Using PBE in VASP, we obtained the density, elastic constant C11 and mean nearest-neighbour distance of 9 crystals of space group Fd-3m that contain oxygen. The table shows them.

```
crystal	density (g/cm³)	C11 (GPa)	mean nearest-neighbour distance (Å)
CO2	2.29	334	1.374
SiO2	1.92	184	1.615
GeO2	2.72	129	1.731
AgPO3	6.21	289	1.874
Ga2Ge2O7	5.99	423	1.935
Ta2Zn2O7	7.36	262	2.040
Sr2Ta2O7	6.97	258	2.096
AgSbO3	6.51	199	2.121
Ba2Ta2O7	7.53	242	2.129
```

The elastic constant C11 ranges from 129 GPa for GeO2 to 423 GPa for Ga2Ge2O7. The elastic constant C11 does not follow the mean nearest-neighbour distance in any clear way here. Consider CO2 334 GPa, SiO2 184 GPa, GeO2 129 GPa. Here one element is replaced by the next one down its group. Each step lowers the elastic constant C11.